Each row is one of 11 crystals of three elements, and the columns give its Poisson's ratio, longitudinal speed of sound, elastic constant C44 and elastic constant C13 as calculated with r2SCAN+D4 using the unnamed code.

```
crystal           Poisson's ratio  longitudinal speed of sound (km/s)  C44 (GPa)  C13 (GPa)
K3SI (R3)                  0.3046                                 3.0       8.29       9.79
Li3SI (R3)                 0.2412                                 4.2      16.89      17.97
CaMg2Bi2 (P-3m1)           0.2256                                 3.7      28.02      20.26
CaMg2Sb2 (P-3m1)           0.2227                                 4.7      31.68      22.30
H4NF (P6_3mc)              0.4269                                 6.1       4.24      26.55
Ag3SI (R3)                 0.3927                                 3.1       9.14      38.77
MgHg3S4 (P3m1)             0.3828                                 3.6      12.99      44.97
AlGaS3 (R3c)               0.3017                                 6.8      38.09      57.31
CsSe2O6 (Fd-3m)            0.2142                                 6.9     100.79      74.69
CsS2O6 (R-3m)              0.2415                                 7.5      82.52      92.00
ZnCdO2 (P3m1)              0.4092                                 4.9      16.64     104.12
```

Start with the extremes: the elastic constant C13 is highest for ZnCdO2, at 104.12 GPa, and lowest for K3SI, at 9.79 GPa. There is a clear tendency in the table. Crystals whose elastic constant C13 is higher usually have a longitudinal speed of sound that is higher. One pair that goes against it is Ag3SI (elastic constant C13 38.77 GPa, longitudinal speed of sound 3.1 km/s) and Li3SI (elastic constant C13 17.97 GPa, longitudinal speed of sound 4.2 km/s). Ag3SI has the higher elastic constant C13, yet its longitudinal speed of sound is lower. Averaged over the 3 crystals that contain oxygen, the elastic constant C13 is 90.27 GPa. The remaining crystals average 29.74 GPa.